### Crystals that contain magnesium: effective electron mass and minimum direct gap

For 11 crystals that contain magnesium, the effective electron mass and minimum direct gap were calculated with mBJ using VASP 6.6.1, and the results are collected in the table below. Prior to these calculations, the crystal structures were relaxed with r2SCAN. The mean atomic mass requires no calculation. It is obtained from the formula of each crystal.

```
crystal    structure  mean atomic mass (u)  electron mass (mₑ)  minimum direct gap (eV)
Mg6TeSO12        R-3                  24.9               0.651                    5.021
Mg3P2          P-3m1                  27.0               0.371                    2.715
Mg4ZnCdO6      P-3m1                  30.9               0.649                    3.704
MgGe2SnO7         C2                  36.4               0.412                    4.748
MgZn4CdO6         Cm                  41.2               0.345                    2.392
MgZn4CdO6       P2/m                  41.2               0.308                    2.832
MgZnCdO3      Cmc2_1                  41.7               0.392                    2.732
MgZnCd2S4       P3m1                  55.3               0.297                    2.969
LaLuMgO4        I4mm                  57.5               1.429                    4.397
MgHgO2          R-3m                  64.2               0.558                    3.615
MgCd2Se3      Cmc2_1                  81.0               0.219                    2.500
```

On the whole, the minimum direct gap is larger where the effective electron mass is larger. Compared with MgZnCd2S4, Mg3P2 has the larger effective electron mass (0.371 mₑ against 0.297 mₑ) and nevertheless the smaller minimum direct gap (2.715 eV against 2.969 eV), contrary to the tendency.